## Results for point defects in crystals that contain tellurium: distance to the site's neighbours and change in volume per atom

For 14 point defects in crystals that contain tellurium, the table shows distance to the site's neighbours and change in volume per atom. These are results of PBE+D3(BJ) calculations run in VASP.

```
crystal      crystal structure                      defect  mean distance to neighbours (Å)  change in volume (%)
Mo4Te3S5                    Cm                      25% Sc                             2.64                 3.026
BiSbTe2Se                 P2/m                       25% I                             3.22                 2.817
Te                      P3_121                     3.7% Sb                             2.91                 1.487
Sb2Te2Se                  C2/m   I-doped, cell of 30 atoms                             3.27                 0.813
W4TeSe7                   P3m1  Sb-doped, cell of 48 atoms                             2.75                 0.397
Ga2Hg2TeSe3               P3m1                      25% Cd                             2.56                −0.173
HfTeSe                    P3m1  Cl-doped, cell of 27 atoms                             2.68                −0.337
PdTeSe                    P3m1   S-doped, cell of 36 atoms                             2.50                −0.588
MoTe2                   P2_1/m                    6.25% Sb                             2.74                −0.834
Hf4TeSe6S                   Pm  Cl-doped, cell of 24 atoms                             2.67                −0.835
Hg3TeS2                     C2  As-doped, cell of 24 atoms                             2.54                −1.219
Mo2TeSe3                  Pmm2                    8.33% As                             2.54                −1.518
Sb2Te3                    R-3m                    8.33% As                             2.98                −3.219
Sb4Te5Se                    Pm                       20% P                             2.91                −7.142
```

At the top of the range in distance to the site's neighbours stands I-doped Sb2Te2Se, with 3.27 Å. At the bottom stands S-doped PdTeSe, with 2.50 Å. The distance to the site's neighbours and the change in volume per atom show no obvious connection here. The 4 crystals that contain antimony have a mean distance to the site's neighbours of 3.10 Å. The others average 2.65 Å.